Band gaps of crystals of space group P2_13 that contain oxygen

The values below are calculated, not measured. They give the band gaps of 7 crystals of space group P2_13 that contain oxygen, from r2SCAN runs in VASP 6.6.1. We did not relax the structures again. They had been relaxed with PBEsol before. The mean atomic mass needs no calculation. The formula fixes it.

| crystal | band gap (eV) | mean atomic mass (u) |
|---|---|---|
| SnSO | 0.608 | 56 |
| ZrSO | 2.843 | 46 |
| HfSO | 3.267 | 76 |
| NaO3F | 3.278 | 18 |
| NaIO3 | 4.204 | 40 |
| NaBrO3 | 4.940 | 30 |
| NaClO3 | 6.197 | 21 |

Crystals with a higher mean atomic mass mostly have a smaller band gap. There are exceptions. Compare NaBrO3 and NaO3F: mean atomic mass 30 u and 18 u, band gap 4.940 eV and 3.278 eV. Here the crystal with the higher mean atomic mass has the larger band gap, against the trend. The series NaClO3 6.197 eV, NaBrO3 4.940 eV, NaIO3 4.204 eV replaces one element by heavier members of its group. The band gap falls each time.